## Effective electron mass and band gap of crystals of space group Pmm2

For this exercise I calculated the effective electron mass and band gap of 7 crystals of space group Pmm2 with WC, running SIESTA, and collected the results in the table below. I took crystal structures that had already been relaxed with r2SCAN. Unlike the other columns, the mean atomic mass needs no calculation beyond the formula. Band gaps calculated with WC are usually smaller than measured ones.

\begin{tabular}{lrrr}
\hline
crystal & electron mass (mₑ) & mean atomic mass (u) & band gap (eV) \\
\hline
Cd4TeSe2S & 0.06 & 96 & 0.3 \\
Zn2Cd2TeSe2S & 0.08 & 84 & 0.6 \\
YSc2InN4 & 0.25 & 44 & 0.7 \\
Zn4TeSe2S & 0.10 & 72 & 1.0 \\
Ba3HfTi2O9 & 0.73 & 55 & 2.1 \\
Ba2ZrTiO6 & 0.70 & 51 & 2.3 \\
Sr2ZrTiO6 & 1.79 & 41 & 2.4 \\
\hline
\end{tabular}

The largest band gap in the table belongs to Sr2ZrTiO6 (2.4 eV), the smallest to Cd4TeSe2S (0.3 eV). Crystals with a larger effective electron mass mostly have a larger band gap as well. Not every pair fits. The band gap of YSc2InN4 is smaller than that of Zn4TeSe2S (0.7 eV against 1.0 eV), although the effective electron mass of YSc2InN4 is larger (0.25 mₑ against 0.10 mₑ). I split the table into the 3 crystals that contain oxygen and the remaining ones. Their mean band gaps are 2.3 eV and 0.7 eV.